Mean nearest-neighbour distance, surface energy, work function and density of states near the Fermi level for a set of films that contain tungsten

Below are 10 films that contain tungsten with their mean nearest-neighbour distance, surface energy, work function and density of states near the Fermi level, all calculated with PBEsol using VASP.

```
crystal      crystal structure    film  mean nearest-neighbour distance (Å)  surface energy (J/m²)  work function (eV)  DOS within 0.2 eV of the Fermi level (states/eV per atom)
TiWO4(010)                Cmmm  13.7 Å                               1.9452                  0.853                 4.8                                                       0.63
TaWO4(110)              I4_1md   9.8 Å                               1.9537                  1.450                 4.9                                                       0.29
WMoN(100)                I-4m2   6.3 Å                               2.0677                  2.311                 4.1                                                       0.62
WP2(010)                Cmc2_1  16.7 Å                               2.2715                  1.703                 5.0                                                       0.33
Ni4W(110)                 I4/m   8.0 Å                               2.4507                  2.980                 4.7                                                       1.16
WSi2(101)               I4/mmm  11.9 Å                               2.5601                  2.436                 5.1                                                       0.43
NbWSi4(100)               C2/m  16.0 Å                               2.5828                  2.368                 4.3                                                       0.44
TiW3(100)                 C2/m   4.5 Å                               2.5841                  3.245                 4.7                                                       1.42
TaW6(001)                 C2/m  14.0 Å                               2.6730                  4.102                 4.2                                                       0.58
NbW(010)                  Cmmm   6.8 Å                               2.7298                  3.053                 4.8                                                       1.00
```

Of these, TaW6(001) has the highest surface energy (4.102 J/m²) and TiWO4(010) the lowest surface energy (0.853 J/m²). Where the surface energy is higher, the mean nearest-neighbour distance tends to be larger as well. Ni4W(110) and NbWSi4(100) go against it. Although the surface energy of Ni4W(110) (2.980 J/m²) is higher than that of NbWSi4(100) (2.368 J/m²), its mean nearest-neighbour distance (2.4507 Å) is smaller than the 2.5828 Å of NbWSi4(100).